Listed below are 11 crystals that contain platinum with their densities of states near the Fermi level, as calculated with r2SCAN in the unnamed code. The crystal structures had been relaxed beforehand with PBE. Mean atomic masses were taken from the composition given by each formula and were not part of the calculated results.

```
crystal             mean atomic mass (u)  DOS within 0.2 eV of the Fermi level (states/eV per atom)
PdPt (R-3m)                        150.8                                                      1.800
TaPt2Si (Pmc2_1)                   149.8                                                      0.443
NiPtRu3Si5 (P4mm)                   69.7                                                      0.232
GdAgHgPt (F-43m)                   165.2                                                      0.483
TlPt5Pb (P4/mmm)                   198.1                                                      0.415
PdPtSiGe (P2_1/m)                  100.6                                                      0.269
NiPd2PtGe4 (Pm)                     94.6                                                      0.296
Ba2AuPtAs2 (P-6m2)                 136.1                                                      0.299
Ni3PtSi4 (Pm)                       60.4                                                      0.279
CoPtSi4 (R-3m)                      61.1                                                      0.178
CuAuPtRu (Pmm2)                    139.2                                                      0.831
```

Crystals with a higher density of states near the Fermi level tended to have a higher mean atomic mass as well. Not every crystal followed this tendency. CuAuPtRu, with a density of states near the Fermi level of 0.831 states/eV per atom, had a higher density of states near the Fermi level than TlPt5Pb (0.415 states/eV per atom), yet its mean atomic mass of 139.2 u was lower than the 198.1 u of TlPt5Pb.

The tendency did not hold for Ni3PtSi4 and NiPtRu3Si5 either. Of the two, Ni3PtSi4 had the higher density of states near the Fermi level (0.279 states/eV per atom, against 0.232 states/eV per atom for NiPtRu3Si5), and yet the mean atomic mass of Ni3PtSi4, 60.4 u, was lower than the 69.7 u of NiPtRu3Si5. Taken separately, the 5 crystals that contain silicon averaged 0.280 states/eV per atom in density of states near the Fermi level, while the others averaged 0.687 states/eV per atom.